Calculated cohesive energy and band gap of crystals of three elements

The table collects the calculated cohesive energy and band gap of 12 crystals of three elements, obtained with LDA as implemented in the unnamed code. The column of mean atomic masses is given by the formula of each crystal rather than by the calculations.

| crystal | mean atomic mass (u) | cohesive energy (eV/atom) | band gap (eV) |
|---|---|---|---|
| MoSeS (P-3m1) | 69 | 6.0 | 0.5 |
| CsHgBr3 (cubic perovskite) | 115 | 2.6 | 0.0 |
| ZrSiS (P4/nmm) | 50 | 6.9 | 0.0 |
| Ge2Sb2Te5 (Cm) | 114 | 3.7 | 0.1 |
| CsGeBr3 (Pm-3m) | 89 | 3.4 | 0.1 |
| NaNbO3 (Pm-3m) | 33 | 7.0 | 1.7 |
| PbZrO3 (Amm2) | 69 | 7.3 | 2.6 |
| Ba2TiO4 (P4/mmm) | 55 | 7.0 | 2.0 |
| LiGeN (P6_3mc) | 31 | 4.6 | 1.5 |
| In3SbTe2 (Immm) | 120 | 3.5 | 0.0 |
| ZnSnN2 (Pna2_1) | 53 | 4.6 | 0.3 |
| TiSeS (P3m1) | 53 | 5.9 | 0.0 |

The highest cohesive energy in the table is found for PbZrO3 (7.3 eV/atom), and the lowest cohesive energy for CsHgBr3 (2.6 eV/atom). Crystals with a higher cohesive energy tend to have a larger band gap as well. Counter to the trend, ZrSiS shows a band gap of 0.0 eV, which is smaller than the 1.5 eV found for LiGeN, even though ZrSiS has the higher cohesive energy (6.9 eV/atom against 4.6 eV/atom). Nearly matching cohesive energies (6.9 eV/atom and 7.0 eV/atom) are found for ZrSiS and Ba2TiO4, yet their band gaps of 0.0 eV and 2.0 eV are clearly distinct.

Compared with measurements, band gaps from LDA are usually too small.